**Films with (110) faces: calculated electron affinity, band gap, ionisation energy and surface energy**

Calculated values of the electron affinity, band gap, ionisation energy and surface energy for 11 films with (110) faces are summarized below. The calculations used r2SCAN as implemented in GPAW 26.7.0.

| crystal | crystal structure | film | electron affinity (eV) | band gap (eV) | ionisation energy (eV) | surface energy (J/m²) |
|---|---|---|---|---|---|---|
| Cs2SiF6(110) | Fm-3m | 9.4 Å | 0.8 | 7.412 | 8.20 | 0.2 |
| LiCl(110) | rock salt | 9.0 Å | 1.2 | 5.742 | 6.93 | 0.4 |
| MgO(110) | zinc blende | 21.2 Å | 2.1 | 3.655 | 5.77 | 1.5 |
| Cs2NaInCl6(110) | Fm-3m | 11.1 Å | 3.6 | 3.556 | 7.15 | 0.2 |
| MgSe(110) | zinc blende | 16.8 Å | 3.1 | 3.370 | 6.50 | 0.5 |
| V2Zn2O7(110) | C2/m | 5.0 Å | 5.2 | 2.813 | 8.00 | 0.5 |
| AlAs(110) | zinc blende | 16.1 Å | 4.2 | 1.385 | 5.61 | 0.9 |
| Ag4WO4(110) | I4/mmm | 9.9 Å | 3.8 | 1.153 | 4.91 | 0.5 |
| CdGeAs2(110) | I-42d | 6.3 Å | 4.7 | 0.678 | 5.36 | 0.6 |
| InN(110) | zinc blende | 10.6 Å | 4.8 | 0.550 | 5.33 | 1.5 |
| BP(110) | zinc blende | 11.2 Å | 5.3 | 0.489 | 5.75 | 2.1 |

The values of the ionisation energy span a range between Ag4WO4(110), at 4.91 eV, and Cs2SiF6(110), at 8.20 eV. The band gap and the ionisation energy broadly rise together: a larger band gap usually goes with a higher ionisation energy. Compared with V2Zn2O7(110), MgO(110) has a larger band gap (3.655 eV versus 2.813 eV) but an ionisation energy that is lower (5.77 eV versus 8.00 eV), contrary to the general tendency. One more departure from the trend concerns Ag4WO4(110) and BP(110), where the crystal with the larger band gap, Ag4WO4(110) at 1.153 eV against 0.489 eV, does not have the expected ionisation energy: its value of 4.91 eV is lower than the 5.75 eV found for BP(110).